# Change in volume per atom, maximum gap near the Fermi level and distance to the site's neighbours for a set of point defects in crystals that contain carbon

The table below lists the change in volume per atom, maximum gap near the Fermi level and distance to the site's neighbours of 9 point defects in crystals that contain carbon. All values were calculated with GFN1-xTB in tblite 0.8.0.

| crystal | crystal structure | defect | change in volume (%) | max. gap near the Fermi level (eV) | mean distance to neighbours (Å) |
|---|---|---|---|---|---|
| SiC3 | P3m1 | As-doped, cell of 36 atoms | 0.539 | 0.81 | 1.997 |
| Si5PbC6 | P3m1 | Sb-doped, cell of 36 atoms | 1.599 | 0.87 | 2.260 |
| C | R-3m | 6.25% P, +0.5% biaxial strain in the (111) plane | 8.165 | 1.02 | 1.706 |
| GeC | P6_3mc | Bi-doped, −2% biaxial strain in the (0001) plane, cell of 32 atoms | 2.264 | 1.14 | 2.248 |
| Si7SnC8 | R3m | 4.76% Ga | 0.751 | 1.56 | 2.063 |
| Si5SnC6 | Pm | P-doped, cell of 24 atoms | −1.385 | 1.61 | 1.874 |
| Si3SnC4 | R3m | Ge-doped, cell of 32 atoms | −0.522 | 1.69 | 1.962 |
| Si4SnC5 | P3m1 | In-doped, cell of 40 atoms | 0.490 | 1.69 | 2.167 |
| SiC | I-4m2 | 6.25% B, +1% biaxial strain in the (001) plane | −1.651 | 1.89 | 1.763 |

The maximum gap near the Fermi level spans a range from 0.81 eV for As-doped SiC3 up to 1.89 eV for SiC with 6.25% B, which mark the smallest and largest values in the set. Looking down the table, you will see that a smaller change in volume per atom mostly comes with a larger maximum gap near the Fermi level, although not in every case. The trend does not hold for Bi-doped GeC compared with As-doped SiC3. Although Bi-doped GeC has the larger maximum gap near the Fermi level, 1.14 eV against 0.81 eV, its change in volume per atom of 2.264 % is larger than the 0.539 % of As-doped SiC3. Among these crystals, 4 contain tin. Their mean maximum gap near the Fermi level is 1.64 eV, while the rest have a mean maximum gap near the Fermi level of 1.15 eV.